For 11 elemental crystals, the Young's modulus, bulk modulus and Poisson's ratio given here were calculated with r2SCAN, using the unnamed plane-wave code.

<table>
<tr><th>crystal</th><th>Young's modulus (GPa)</th><th>bulk modulus (GPa)</th><th>Poisson's ratio</th></tr>
<tr><td>Nb (Fd-3m)</td><td>131</td><td>176.3</td><td>0.3757</td></tr>
<tr><td>Mn (bcc)</td><td>257</td><td>306.3</td><td>0.3604</td></tr>
<tr><td>Sr (bcc)</td><td>9</td><td>10.5</td><td>0.3557</td></tr>
<tr><td>Re (hcp)</td><td>471</td><td>389.3</td><td>0.2985</td></tr>
<tr><td>Y (fcc)</td><td>46</td><td>38.0</td><td>0.2982</td></tr>
<tr><td>Sc (P6/mmm)</td><td>80</td><td>55.2</td><td>0.2596</td></tr>
<tr><td>Ti (P6/mmm)</td><td>177</td><td>118.8</td><td>0.2523</td></tr>
<tr><td>Hf (P6/mmm)</td><td>173</td><td>111.8</td><td>0.2423</td></tr>
<tr><td>Te (P3_221)</td><td>27</td><td>15.9</td><td>0.2215</td></tr>
<tr><td>Ba (bcc)</td><td>15</td><td>8.5</td><td>0.2120</td></tr>
<tr><td>Si (Ia-3)</td><td>177</td><td>91.7</td><td>0.1783</td></tr>
</table>

Among these crystals, Re has the highest bulk modulus, at 389.3 GPa, and Ba the lowest, at 8.5 GPa. Crystals with a higher bulk modulus mostly also have a higher Young's modulus. Not every pair follows the pattern. For Nb and Si, the bulk moduli are 176.3 GPa and 91.7 GPa, so Nb has the higher bulk modulus, yet the Young's moduli are 131 GPa and 177 GPa, and the Young's modulus of Nb is the lower one.